# Computed electron affinity, minimum direct gap, surface energy and ionisation energy for a set of films with (110) faces

Listed below are the electron affinity, minimum direct gap, surface energy and ionisation energy of 6 films with (110) faces, as calculated using PBE+D3 and the SIESTA code.

| crystal | crystal structure | film | electron affinity (eV) | minimum direct gap (eV) | surface energy (J/m²) | ionisation energy (eV) |
|---|---|---|---|---|---|---|
| H4BrN(110) | P-43m | 5.6 Å | 1.492 | 4.15 | 0.3 | 5.6 |
| AlN(110) | zinc blende | 7.7 Å | 3.164 | 2.58 | 2.8 | 5.5 |
| ZnSe(110) | zinc blende | 4.0 Å | 3.245 | 2.65 | 0.5 | 5.9 |
| CdS(110) | zinc blende | 8.2 Å | 4.056 | 1.86 | 0.6 | 5.9 |
| InSb(110) | zinc blende | 7.0 Å | 4.076 | 0.84 | 0.6 | 4.4 |
| CdO(110) | zinc blende | 14.6 Å | 5.133 | 0.41 | 1.1 | 5.5 |

Of all entries, CdO(110) shows the largest electron affinity, 5.133 eV, and H4BrN(110) the smallest, 1.492 eV. Crystals with a larger minimum direct gap tend to have a smaller electron affinity. One departure from the trend involves ZnSe(110) and AlN(110): ZnSe(110) has the larger minimum direct gap of the two (2.65 eV versus 2.58 eV) but the larger electron affinity (3.245 eV versus 3.164 eV).